## Minimum direct gaps of crystals of space group P3m1

For 15 crystals of space group P3m1, the minimum direct gaps were calculated with rSCAN. The calculations were run in VASP, and the results are collected in the table below. Each crystal structure had first been relaxed using r2SCAN. Unlike the other columns, the mean atomic mass comes from the formula alone.

| crystal | minimum direct gap (eV) | mean atomic mass (u) |
|---|---|---|
| Mg2ZnCdO4 | 1.4 | 36.3 |
| AlIn2P3 | 1.7 | 58.3 |
| Mg2ZnCdSe4 | 1.8 | 67.8 |
| HgCdTe2 | 0.2 | 142.1 |
| GaAlN2 | 3.3 | 31.2 |
| ScAlBN3 | 3.1 | 20.8 |
| KYMgH6 | 2.7 | 17.6 |
| AlIn2As3 | 0.6 | 80.2 |
| Mg3Se2S | 3.3 | 43.8 |
| KMgBiH6 | 3.2 | 30.9 |
| KLaMgH6 | 3.3 | 23.2 |
| Mg2ZnCdS4 | 2.5 | 44.3 |
| MgCd2Hg3S6 | 0.6 | 86.9 |
| Mg2ZnCdTe4 | 1.6 | 92.1 |
| YAlBN3 | 2.4 | 28.1 |

The table shows a tendency for the minimum direct gap to decrease as the mean atomic mass increases. The tendency does not hold for GaAlN2 and KYMgH6: GaAlN2 has the higher mean atomic mass, 31.2 u against 17.6 u, but a larger minimum direct gap, 3.3 eV against 2.7 eV. Mg3Se2S and YAlBN3 likewise do not follow the tendency. With 43.8 u, Mg3Se2S has a higher mean atomic mass than YAlBN3, which reaches 28.1 u. The minimum direct gap of Mg3Se2S is nonetheless larger, at 3.3 eV against 2.4 eV. A mean minimum direct gap of 1.4 eV is found for the 6 crystals that contain cadmium. The rest of the table gives a mean of 2.6 eV.